# Films that contain germanium: mean nearest-neighbour distance, work function and surface energy

This table covers 8 films that contain germanium. For each crystal it gives mean nearest-neighbour distance, work function and surface energy. The values come from PBEsol calculations run in the unnamed plane-wave code.

| crystal | crystal structure | film | mean nearest-neighbour distance (Å) | work function (eV) | surface energy (J/m²) |
|---|---|---|---|---|---|
| WSiGe(0001) | P3_212 | 4.5 Å | 2.522 | 4.61 | 2.0 |
| NiPdSiGe(010) | P2_1/m | 5.1 Å | 2.286 | 4.55 | 1.5 |
| TiVGe4(110) | F222 | 6.4 Å | 2.494 | 4.43 | 1.5 |
| Zr6GeBi2(10-10) | P-62m | 19.8 Å | 2.830 | 3.80 | 1.4 |
| BaSrRh4Ge4(010) | C2/m | 4.2 Å | 2.540 | 3.81 | 1.4 |
| ThGe2(110) | I4_1/amd | 5.7 Å | 2.652 | 3.85 | 0.9 |
| SiGe2C(11-20) | P3m1 | 5.3 Å | 2.071 | 4.78 | 0.7 |
| BaAlGeF(101) | P4/nmm | 15.5 Å | 2.549 | 2.30 | 0.7 |

Crystals with a larger mean nearest-neighbour distance mostly have a smaller work function. WSiGe(0001) and NiPdSiGe(010) are an example of an exception. Although the mean nearest-neighbour distance of WSiGe(0001) is larger, at 2.522 Å against 2.286 Å, its work function is larger, at 4.61 eV against 4.55 eV.

WSiGe(0001) and BaAlGeF(101) have nearly the same mean nearest-neighbour distance, 2.522 Å and 2.549 Å. Their work function differs clearly, with 4.61 eV for WSiGe(0001) and 2.30 eV for BaAlGeF(101). The work function ranges from 2.30 eV for BaAlGeF(101) to 4.78 eV for SiGe2C(11-20).